Below are 9 films with (10-11) faces with their work function and density of states near the Fermi level. All values are calculated, with LDA in VASP 6.6.1. The structures used here were relaxed beforehand with r2SCAN.

| crystal | crystal structure | film | work function (eV) | DOS within 0.2 eV of the Fermi level (states/eV per atom) |
|---|---|---|---|---|
| NbB2(10-11) | P6/mmm | 16.6 Å | 4.7 | 0.282 |
| AlB2(10-11) | P6/mmm | 18.3 Å | 4.6 | 0.098 |
| Ti(10-11) | hcp | 15.4 Å | 4.2 | 1.568 |
| Ba2N(10-11) | R-3m | 13.4 Å | 2.2 | 0.616 |
| Ag3Au2(10-11) | R-3m | 9.9 Å | 5.0 | 0.313 |
| Sb3Te2(10-11) | R-3m | 10.9 Å | 5.0 | 0.348 |
| Zr3O2(10-11) | R-3c | 13.8 Å | 3.2 | 0.509 |
| VB2(10-11) | P6/mmm | 15.6 Å | 5.0 | 0.386 |
| Ru(10-11) | hcp | 8.2 Å | 5.3 | 1.146 |

The work function ranges from 2.2 eV for Ba2N(10-11) to 5.3 eV for Ru(10-11). Knowing the density of states near the Fermi level of a crystal in this table tells little about its work function.